Defect formation energy and maximum gap near the Fermi level for a set of point defects in crystals that contain zinc

The values in the table come from r2SCAN calculations in VASP and give the defect formation energy and maximum gap near the Fermi level of 18 point defects in crystals that contain zinc.

```
crystal      crystal structure                                               defect  defect formation energy (eV)  max. gap near the Fermi level (eV)
ZnN2O6                    Pa-3                          O vacancy, cell of 35 atoms                           1.3                                3.23
ScZnInO4                   R3m                  Sc-on-Zn antisite, cell of 28 atoms                          −3.8                                2.58
Mg3Zn5O8                    Cm            O vacancy (site 4 of 6), cell of 31 atoms                           4.3                                2.35
ZnCr2O4               I4_1/amd                     O interstitial, cell of 29 atoms                           2.4                                2.17
Zn2SeS                    P3m1     S-on-Se antisite (site 1 of 2), cell of 32 atoms                          −0.3                                2.09
MgZn5O6                   C222           O vacancy (next to 4 Zn), cell of 23 atoms                           4.2                                2.07
MgZn2Te3                    Cm           Te vacancy (site 1 of 6), cell of 35 atoms                           3.5                                1.83
Na2Zn2O3                P2_1/c                         Zn vacancy, cell of 27 atoms                           5.2                                1.78
MgZn2O3                 Cmc2_1                  Zn-on-Mg antisite, cell of 24 atoms                           2.5                                1.76
Zn2TeSe                    R3m                  Te-on-Se antisite, cell of 28 atoms                           0.5                                1.21
Zn4Cd2Te3S3                 Cm  Cd vacancy (next to 2 S and 2 Te), cell of 35 atoms                           2.1                                1.08
MgZn2CdO4                   Pm                  Cd-on-Mg antisite, cell of 32 atoms                           3.4                                1.04
ZnPt3O6                   Cmmm           Pt vacancy (4-fold site), cell of 29 atoms                           3.0                                1.01
Zn4TeSeS2                 P3m1           Te vacancy (site 1 of 2), cell of 47 atoms                           2.2                                0.98
MgZn2Se3                  P3m1                    Mg interstitial, cell of 25 atoms                           1.9                                0.88
ZnO                   P4_2/mnm                    Cu interstitial, cell of 33 atoms                           2.7                                0.87
ZnGaAgSe3                   Cm                  Zn-on-Ga antisite, cell of 36 atoms                           0.3                                0.68
ZnCd5Se4S2                P3m1                    Zn interstitial, cell of 37 atoms                           2.0                                0.60
```

Comparing the defect formation energy with the maximum gap near the Fermi level, we see no consistent pattern in this table.

Defect energies refer to neutral defects, with atoms exchanged with the pure elements.